Calculated maximum atomic spin moment and density for crystals that contain sulfur

Using VASP with PBEsol, we calculated the maximum atomic spin moment and density of 11 crystals that contain sulfur. The table summarises these values.

\begin{tabular}{lrrr}
\hline
crystal & structure & max. spin moment of an atom (μB) & density (g/cm³) \\
\hline
Eu4Te2SeS & P4/mmm & 6.6 & 6.993 \\
Cr3Ag2TeSe5S & P31m & 0.6 & 6.889 \\
Eu2TeS & P4/mmm & 6.6 & 6.818 \\
Ba2Fe2S2OF2 & I4/mmm & 3.3 & 5.362 \\
RbSmS2 & R-3m & 5.2 & 4.483 \\
Cr2CuS4 & I4\_1/amd & 2.6 & 4.328 \\
V4FeS8 & F-43m & 3.1 & 4.054 \\
CuH2SO5 & P-1 & 0.6 & 3.326 \\
CrWS6 & P4/nmm & 0.3 & 3.261 \\
NaFeS2 & P4\_12\_12 & 2.8 & 2.822 \\
Na5NiC2S & P4/mmm & 0.2 & 1.978 \\
\hline
\end{tabular}

Crystals with a larger maximum atomic spin moment mostly have a higher density as well, although this is a tendency rather than a strict rule. An exception appears with V4FeS8 and Cr3Ag2TeSe5S. The density of V4FeS8 is lower (4.054 g/cm³, against 6.889 g/cm³ for Cr3Ag2TeSe5S), even though V4FeS8 has the larger maximum atomic spin moment (3.1 μB, against 0.6 μB).

The highest density in the table belongs to Eu4Te2SeS (6.993 g/cm³). The lowest density belongs to Na5NiC2S (1.978 g/cm³). For the 3 crystals that contain tellurium, the mean density comes to 6.900 g/cm³. The remaining crystals average 3.702 g/cm³.